## Table of mean nearest-neighbour distance and density: crystals that contain magnesium

I ran PET-OMat-S calculations in UPET for 14 crystals that contain magnesium and collected their mean nearest-neighbour distance and density in the table below. The mean atomic mass in the table is not a calculated result. It follows from the formula.

| crystal | mean atomic mass (u) | mean nearest-neighbour distance (Å) | density (g/cm³) |
|---|---|---|---|
| MgSiP2 (Pna2_1) | 29 | 2.325 | 2.23 |
| MgO (P4_2/mnm) | 20 | 1.973 | 2.62 |
| LiMg2O4 (Imma) | 17 | 1.994 | 2.82 |
| Mg2Zn (P-62m) | 38 | 2.966 | 3.21 |
| MgZnO2 (Cmmm) | 30 | 1.973 | 3.92 |
| MgCuF4 (Cmmm) | 27 | 1.960 | 3.94 |
| Mg4Si2GeSnN8 (P1) | 29 | 1.867 | 3.96 |
| MgZnSe2 (Pca2_1) | 62 | 2.514 | 4.07 |
| Mg3BiAs (Cmme) | 71 | 2.733 | 4.31 |
| MgCo4S6 (R-3) | 41 | 2.288 | 4.83 |
| Mg3Pd3As4 (P-43m) | 69 | 2.569 | 5.34 |
| MgMn6Al3As3 (P-6m2) | 51 | 2.559 | 5.86 |
| MgTiTlAg (F-43m) | 96 | 2.945 | 8.12 |
| MgZrHg6 (P-6m2) | 165 | 3.047 | 12.22 |

Sorting by mean atomic mass roughly sorts by mean nearest-neighbour distance too, since higher mean atomic masses tend to come with larger mean nearest-neighbour distances. I note Mg4Si2GeSnN8 against LiMg2O4 as an exception: the mean atomic mass is 29 u vs. 17 u, so the mean atomic mass of Mg4Si2GeSnN8 is higher, while its mean nearest-neighbour distance, 1.867 Å, is smaller than the 1.994 Å I get for LiMg2O4. I get the largest mean nearest-neighbour distance for MgZrHg6, at 3.047 Å, and the smallest mean nearest-neighbour distance for Mg4Si2GeSnN8, at 1.867 Å.